For 8 crystals that contain carbon, the table gives minimum direct gaps. Everything in it was computed with PBE in GPAW 26.7.0. The crystal structures were relaxed beforehand with a different method, r2SCAN. The mean atomic mass isn't a calculated result. It follows directly from the formula.

```
crystal           minimum direct gap (eV)  mean atomic mass (u)
Ge4SnC (P2_1)                        0.46                    70
ZrC (P6_3mc)                         0.73                    52
Ca4CCl4 (I4/mmm)                     0.84                    35
HfSi4C5 (I-4)                        1.99                    35
CaC2 (C2/c)                          2.65                    21
CdCO3 (R-3c)                         3.78                    34
CO2 (P6_222)                         6.47                    15
CO2 (C222_1)                         7.20                    15
```

The minimum direct gap and the mean atomic mass tend to move in opposite directions here. Where the minimum direct gap is larger, the mean atomic mass is usually lower. One exception is CdCO3 compared with CaC2: the minimum direct gap of CdCO3 is larger (3.78 eV against 2.65 eV), but its mean atomic mass is higher, at 34 u against 21 u.